**Work function, surface energy and density of states near the Fermi level in a set of films with (100) faces**

Listed here are 7 films with (100) faces together with their work function, surface energy and density of states near the Fermi level. The values come from vdW-DF-cx calculations run in SIESTA.

| crystal | crystal structure | film | work function (eV) | surface energy (J/m²) | DOS within 0.2 eV of the Fermi level (states/eV per atom) |
|---|---|---|---|---|---|
| CrO2(100) | P4_2/mnm | 6.6 Å | 6.0 | 1.5 | 0.411 |
| TiIrO4(100) | Cmmm | 12.8 Å | 5.9 | 1.7 | 0.460 |
| TiNbO4(100) | Cmmm | 6.6 Å | 4.8 | 0.9 | 0.428 |
| HfCoNiSi2(100) | I-4m2 | 5.6 Å | 4.5 | 2.8 | 0.983 |
| Li2Sn5(100) | P4/mbm | 10.2 Å | 3.7 | 0.7 | 0.424 |
| ReMo2(100) | Fmmm | 6.2 Å | 3.7 | 3.6 | 0.628 |
| NbCrN(100) | P4/nmm | 6.0 Å | 3.6 | 3.6 | 0.816 |

The 3 crystals that contain oxygen have a mean surface energy of 1.4 J/m², while the others have a mean of 2.7 J/m². As a rule, the density of states near the Fermi level is higher where the surface energy is higher, though the trend is not strict. For ReMo2(100) and HfCoNiSi2(100), the relation is reversed. The surface energy of ReMo2(100) is higher (3.6 J/m² against 2.8 J/m²), but its density of states near the Fermi level is lower (0.628 states/eV per atom against 0.983 states/eV per atom).